## Calculated densities of states near the Fermi level of crystals that contain titanium

Here we collect calculated densities of states near the Fermi level for 8 crystals that contain titanium. The calculations used revPBE and were run in ABINIT. Before these calculations, the structures were relaxed with a different method, PBEsol. Keep in mind that the mean atomic mass is taken from the formula and is not an outcome of the calculations.

| crystal | structure | mean atomic mass (u) | DOS within 0.2 eV of the Fermi level (states/eV per atom) |
|---|---|---|---|
| TiMoN2 | P-6m2 | 43.0 | 0.34 |
| TiNbCN | R3m | 41.7 | 0.34 |
| TiNbAsC | R3m | 56.9 | 0.37 |
| Ti2W3CN4 | P3m1 | 71.5 | 0.39 |
| Ti2NbRu3 | P4/mmm | 82.0 | 0.54 |
| TiTaAl2 | Pmmm | 70.7 | 0.62 |
| TiMoH | Amm2 | 48.3 | 0.67 |
| TiW2 | Fmmm | 138.5 | 0.98 |

- Averaged over the 3 crystals that contain nitrogen, the density of states near the Fermi level is 0.36 states/eV per atom. For the remaining crystals the mean is 0.64 states/eV per atom.
- The mean atomic mass and the density of states near the Fermi level tend to go together in this table: a higher mean atomic mass usually comes with a higher density of states near the Fermi level.
- Compare Ti2W3CN4 with TiMoH. Although Ti2W3CN4 has the higher mean atomic mass (71.5 u versus 48.3 u), its density of states near the Fermi level of 0.39 states/eV per atom is lower than the 0.67 states/eV per atom of TiMoH.

Whether all of these crystals can be made is not something these calculations show, and some of them exist only on paper.